Calculated degree of spin polarisation near the Fermi level, net spin moment per atom and density of states near the Fermi level for crystals of space group Pmmm

We use VASP 6.6.1 to calculate, with r2SCAN+rVV10, the degree of spin polarisation near the Fermi level, net spin moment per atom and density of states near the Fermi level of 6 crystals of space group Pmmm. The table collects the results. All structures here are relaxed beforehand with PBE.

```
crystal	degree of spin polarisation (%)	net moment per atom (μB)	DOS within 0.2 eV of the Fermi level (states/eV per atom)
Co2NiPd	69.28	1.252	0.9
FeNiPdPt	61.62	1.262	0.6
MnFeNiPt	33.90	2.027	0.5
Co2NiPt	65.07	1.257	0.8
MnZnNi2	0.72	1.179	0.4
FeCoNiPt	38.82	1.496	0.5
```

The density of states near the Fermi level ranges from 0.4 states/eV per atom for MnZnNi2 to 0.9 states/eV per atom for Co2NiPd. Where the degree of spin polarisation near the Fermi level is higher, the density of states near the Fermi level tends to be higher too. The 3 crystals that contain cobalt have a mean density of states near the Fermi level of 0.7 states/eV per atom, while the others average 0.5 states/eV per atom.